## Crystals of space group R3m: cohesive energies

This exercise uses 9 crystals of space group R3m. Their cohesive energies come from calculations with Hartree-Fock in VASP. All structures were first relaxed. This was done with HSE06+D3. The mean atomic mass does not come from the calculations. It is found from the formula alone.

| crystal | mean atomic mass (u) | cohesive energy (eV/atom) |
|---|---|---|
| InBiSe3 | 112.1 | 1.2 |
| AgCN | 44.6 | 2.7 |
| CuCN | 29.9 | 3.0 |
| InBiTe3 | 141.3 | 0.8 |
| SeCO | 35.7 | 2.6 |
| CSO | 20.0 | 2.9 |
| AuCN | 74.3 | 2.8 |
| InBiS3 | 84.0 | 1.4 |
| TeCO | 51.9 | 2.3 |

CuCN has the highest cohesive energy in the table, 3.0 eV/atom. The lowest cohesive energy belongs to InBiTe3, with 0.8 eV/atom. Crystals with a higher mean atomic mass mostly have a lower cohesive energy. Not every pair follows the trend. Take AuCN and SeCO, with a mean atomic mass of 74.3 u and 35.7 u. The cohesive energy values are 2.8 eV/atom and 2.6 eV/atom. So the cohesive energy of AuCN is higher, against the trend. In the series CuCN 3.0 eV/atom, AgCN 2.7 eV/atom, AuCN 2.8 eV/atom, one element moves down its group. The cohesive energy shows no steady rise or fall.